Calculated surface energy, band gap and work function across films with (11-20) faces

Using VASP 6.6.1 with PBEsol, we calculated the surface energy, band gap and work function of 14 films with (11-20) faces, and the results are collected in the table.

```
crystal	crystal structure	film	surface energy (J/m²)	band gap (eV)	work function (eV)
IrRu(11-20)	WC type	4.1 Å	3.56	0.00	4.9
TiWC2(11-20)	R-3m	4.6 Å	3.47	0.00	4.3
TiNbAl2Ru4(11-20)	R-3m	10.7 Å	2.69	0.00	4.6
Fe2Si(11-20)	P-3m1	5.8 Å	2.49	0.00	4.9
MoP(11-20)	P6_3/mmc	8.0 Å	2.47	0.00	4.5
AlCo(11-20)	WC type	8.1 Å	2.21	0.00	4.2
Ti2SiGe(11-20)	P-6m2	3.5 Å	1.60	0.00	4.5
ZnSnN2(11-20)	P-6m2	3.6 Å	1.07	0.00	4.5
Li2Mg4CoAu(11-20)	R-3m	4.5 Å	0.91	0.00	3.6
PtPb(11-20)	NiAs type	6.5 Å	0.90	0.00	4.4
GePb2C(11-20)	R3m	4.9 Å	0.73	0.00	4.1
CdSnP2(11-20)	R3m	6.2 Å	0.61	0.00	5.1
Bi(11-20)	R-3m	9.1 Å	0.42	0.00	4.0
Cu2SeBr(11-20)	R3m	5.8 Å	0.35	0.00	5.7
```

In this set, knowing the work function of a crystal says little about its surface energy. Crystals that contain titanium, 3 in all, reach a mean surface energy of 2.59 J/m². The remaining ones come to 1.43 J/m².